The table lists minimum optical phonon frequency, minimum direct gap and maximum zone-centre phonon frequency without LO shift for 10 crystals of space group Cm, calculated with PBEsol in VASP.

```
crystal      min. optical phonon at Γ (cm⁻¹)  minimum direct gap (eV)  max. phonon at Γ, no LO shift (cm⁻¹)
ScInO3                                 62.43                    2.832                                646.44
Mg3CdTe4                               31.17                    1.760                                274.62
Al5InP6                                80.72                    1.662                                439.79
Al2InAsP2                              77.29                    1.587                                435.26
BeCu2SiSeS3                            96.06                    1.305                                558.37
B3SbAsP                               145.33                    0.954                                762.53
AlSbP2                                 39.96                    0.627                                429.91
GaB4P5                                107.54                    0.505                                763.76
CaCu2SnSe3S                            32.77                    0.451                                322.48
AlGa3Sb2As2                            46.76                    0.150                                351.64
```

Across these crystals, the maximum zone-centre phonon frequency without LO shift gives no clear indication of the minimum direct gap. The 3 crystals that contain indium have a mean minimum direct gap of 2.027 eV, the others one of 0.822 eV.